## Crystals of space group P6/mmm, with calculated volume per atom, minimum optical phonon frequency and density

Each row holds one of 9 crystals of space group P6/mmm. The columns give the volume per atom, minimum optical phonon frequency and density, calculated with PET-OMAD-S in UPET 0.3.1.

```
crystal	volume per atom (Å³)	min. optical phonon at Γ (cm⁻¹)	density (g/cm³)
SrGa2Pt3	18.029	53.64	12.5
SrGa2Au3	19.988	25.81	11.3
BaPd5	18.778	63.55	9.9
SrPd5	18.078	66.04	9.5
CaPd5	17.496	59.90	9.1
KYAg10	20.201	19.60	8.3
ReSeO6	14.165	-274.71	5.3
InH2Cl	14.895	-51.25	4.2
RbK3Se2	39.326	-35.14	2.5
```

The density and the minimum optical phonon frequency tend to rise together. Where the density is higher, the minimum optical phonon frequency is mostly higher too. SrGa2Pt3 and SrPd5 form an exception. The density of SrGa2Pt3 is 12.5 g/cm³, against 9.5 g/cm³ for SrPd5. The minimum optical phonon frequency of SrGa2Pt3 is 53.64 cm⁻¹, which is lower than the 66.04 cm⁻¹ of SrPd5.

A structure with an imaginary phonon frequency is not stable in that form. In the table, such frequencies appear with a negative sign.